## Defect formation energy and outward shift of the neighbours of nitrogen vacancies

This table covers defect formation energy and outward shift of the neighbours for 13 nitrogen vacancies. The numbers come from calculations. They were run in MACE with MACE-MPA-0.

| crystal | crystal structure | defect | defect formation energy (eV) | mean outward shift of neighbours (Å) |
|---|---|---|---|---|
| AlN | wurtzite | N vacancy, cell of 35 atoms | 2.457 | −0.07 |
| Mg4Si3SnN8 | P-4 | N vacancy (next to 1 Si), cell of 31 atoms | 2.568 | 0.14 |
| Hf2TiC2N | I4mm | N vacancy, cell of 29 atoms | 3.638 | 0.07 |
| Nb5CN4 | I4/m | N vacancy, cell of 29 atoms | 1.091 | −0.07 |
| Li14P2N6O3 | P-3 | N vacancy, cell of 24 atoms | 3.333 | −0.20 |
| ScAl2GaN4 | Pm | N vacancy (next to 1 Al, 2 Ga and 1 Sc), cell of 31 atoms | 3.059 | −0.11 |
| Si3Ge3N8 | P-6 | N vacancy (next to 2 Ge and 1 Si), cell of 27 atoms | 2.831 | 0.16 |
| Ti3NbN4 | P4/mmm | N vacancy (next to 1 Nb and 5 Ti), cell of 31 atoms | 2.052 | 0.05 |
| AlGa2N3 | Cmc2_1 | N vacancy (site 3 of 3), cell of 23 atoms | 3.804 | −0.07 |
| Ti2CN | Pmm2 | N vacancy, cell of 31 atoms | 2.923 | 0.08 |
| Sc3AlN4 | P4/mmm | N vacancy (next to 6 Sc), cell of 31 atoms | 3.468 | 0.08 |
| TaWN2 | Imm2 | N vacancy, cell of 31 atoms | 2.194 | −0.04 |
| Si2GeN4 | Imma | N vacancy (next to 1 Ge and 3 Si), cell of 27 atoms | 3.916 | −0.05 |

The top value of the defect formation energy belongs to the N vacancy in Si2GeN4: 3.916 eV. The bottom value belongs to the N vacancy in Nb5CN4: 1.091 eV. Compare the defect formation energy with the outward shift of the neighbours. No clear pattern appears. Defects are treated as neutral. Any atom added or removed is exchanged with its pure element.